Values of density of states near the Fermi level, degree of spin polarisation near the Fermi level and maximum atomic spin moment in a set of crystals of four elements

For 12 crystals of four elements, the density of states near the Fermi level, degree of spin polarisation near the Fermi level and maximum atomic spin moment were calculated with PBE+rVV10L using VASP 6.6.1, and the results are collected below. The structures had been relaxed with PBEsol before these calculations.

```
crystal       structure  DOS within 0.2 eV of the Fermi level (states/eV per atom)  degree of spin polarisation (%)  max. spin moment of an atom (μB)
FeCo3Ni3Ge         P4mm                                                       0.91                             40.0                             2.533
ZrTi2PbO6        P4/mmm                                                       0.49                             37.5                             0.678
HfTi2PbO6        P4/mmm                                                       0.66                             19.3                             0.222
Sr2TiRuO6        P4/mmm                                                       0.34                             20.9                             0.440
In2Co3Pd3Sn2       Pmm2                                                       0.85                             32.1                             1.168
Sr2ZrRuO6        P4/mmm                                                       0.28                             25.1                             1.339
Co2Ni2PdPt         P3m1                                                       1.18                             71.5                             1.828
FeNi3Ir3Ge         P4mm                                                       1.02                              1.3                             2.547
Zn3FeNi3Ge         P4mm                                                       0.68                             30.2                             2.433
In2Co3Pd3Sb2       Pmm2                                                       0.74                             30.2                             1.164
FeCu2GeS4         I-42m                                                       0.28                             38.5                             2.991
In2Co3Pd3Bi2       Pmm2                                                       0.73                             24.6                             1.319
```

Sr2ZrRuO6 and In2Co3Pd3Bi2 have nearly the same maximum atomic spin moment, 1.339 μB and 1.319 μB, but their density of states near the Fermi level differs clearly, 0.28 states/eV per atom against 0.73 states/eV per atom. The values of density of states near the Fermi level scatter without a clear dependence on maximum atomic spin moment. Averaged over the 4 crystals that contain nickel, the density of states near the Fermi level is 0.95 states/eV per atom, against 0.55 states/eV per atom for the rest.

The calculations say nothing about whether every one of these crystals can be made. Some are purely hypothetical.